Calculated densities of crystals that contain tungsten

For 14 crystals that contain tungsten, we calculated the densities with PBE, using VASP, and the results are collected in the table below. Unlike the other columns, the mean atomic mass comes from the formula rather than from the calculations.

```
crystal    structure  mean atomic mass (u)  density (g/cm³)
WO2           P2_1/c                 71.95             11.7
HfW           P4/mmm                181.17             16.1
NaNbWO6           R3                 43.97              5.5
CrReW2O12     I4/mmm                 49.87              6.1
TiWO4           Cmmm                 49.28              7.4
Ta2W          P4/mmm                181.91             17.3
TiW3            P2/m                149.85             15.5
WO3           P4/ncc                 57.96              6.8
Ir2RuW          Pmm2                167.34             19.1
VW3Si8          Immm                 68.93              8.5
TiWSiC           R3m                 67.95              8.6
Ta2W2CN3        Fmm2                 97.95             15.2
CrWTeO9         P3m1                 42.29              5.3
TiWSeS          P3m1                 85.68              9.1
```

There is a broad tendency for the mean atomic mass to be higher in crystals whose density is higher. Compare WO2 with TiWSeS. The density is higher for WO2 (11.7 g/cm³ against 9.1 g/cm³), but the mean atomic mass of WO2 is lower (71.95 u against 85.68 u).

That TiWSeS is less dense than WO2 despite its heavier atoms is explained by the room they occupy, 15.69 Å³ per atom against 10.25 Å³. Of all the entries, Ir2RuW reaches the highest density, 19.1 g/cm³, whereas CrWTeO9 shows the lowest, 5.3 g/cm³.